The table lists effective hole mass and band gap for 7 crystals of four elements, all computed with r2SCAN+rVV10 in the unnamed code. Relaxation was done separately, with PBEsol.

| crystal | hole mass (mₑ) | band gap (eV) |
|---|---|---|
| Zr2TiGe3O9 (Amm2) | 0.8 | 2.7 |
| TaVAl2O8 (Cm) | 3.2 | 2.5 |
| HfTiSi4N8 (Pm) | 1.3 | 2.3 |
| Zr2TiSn3O9 (Amm2) | 0.5 | 2.2 |
| HfSi4CN8 (Pm) | 1.2 | 2.0 |
| Al2GaIn2P5 (R3m) | 0.3 | 1.5 |
| Pb8Te4SeS3 (R-3m) | 0.1 | 0.7 |

A larger effective hole mass usually goes with a larger band gap. HfTiSi4N8 and Zr2TiGe3O9 go against this: HfTiSi4N8 has the larger effective hole mass (1.3 mₑ vs 0.8 mₑ), yet its band gap is smaller (2.3 eV vs 2.7 eV). The band gap averages 2.5 eV over the 3 crystals that contain oxygen and 1.6 eV over the rest.